Calculated density, volume per atom and maximum atomic spin moment of crystals that contain dysprosium

For 7 crystals that contain dysprosium, the density, volume per atom and maximum atomic spin moment were calculated with LDA using VASP 6.6.1, and the results are given in the following table.

| crystal | density (g/cm³) | volume per atom (Å³) | max. spin moment of an atom (μB) |
|---|---|---|---|
| DyY (CsCl type) | 7.146 | 29.21 | 4.62 |
| DyY (WC type) | 7.242 | 28.82 | 4.60 |
| DyY (R-3m) | 7.312 | 28.55 | 4.62 |
| LaDyZnCd (F-43m) | 8.050 | 24.71 | 4.55 |
| DyAs (R-3m) | 8.612 | 22.89 | 4.70 |
| DyAs (rock salt) | 8.627 | 22.85 | 4.74 |
| DyNiSb (half-Heusler) | 9.517 | 19.95 | 4.72 |

No crystal in the table exceeded DyY (CsCl type) in volume per atom (29.21 Å³), and none fell below DyNiSb (19.95 Å³). Sorted by density, the crystals appeared in exactly the reverse order to that obtained when sorted by volume per atom. For the 3 crystals in the table that contain yttrium, the volume per atom averaged 28.86 Å³. The remaining crystals averaged 22.60 Å³.